Calculated volume per atom and density for elemental crystals

This table contains 9 elemental crystals with their volume per atom and density, calculated with PBEsol+SOC in the unnamed plane-wave code.

```
crystal        volume per atom (Å³)  density (g/cm³)
Pd (fcc)                      14.59           12.113
Ag (fcc)                      16.66           10.751
Mo (bcc)                      15.32           10.402
Sn (I4_1/amd)                 26.82            7.350
Sb (R-3m)                     30.21            6.694
Ga (C2/c)                     18.07            6.407
Si (diamond)                  20.05            2.326
Cs (bcc)                     107.92            2.045
Rb (bcc)                      88.04            1.612
```

Crystals with a higher density tend to have a smaller volume per atom. The tendency does not hold for Sn compared with Ga. Although Sn has the higher density (7.350 g/cm³, against 6.407 g/cm³ for Ga), its volume per atom of 26.82 Å³ is larger than the 18.07 Å³ of Ga. Sn takes up more volume per atom than Ga but is still denser, because its atoms weigh more on average, 118.71 u compared with 69.72 u.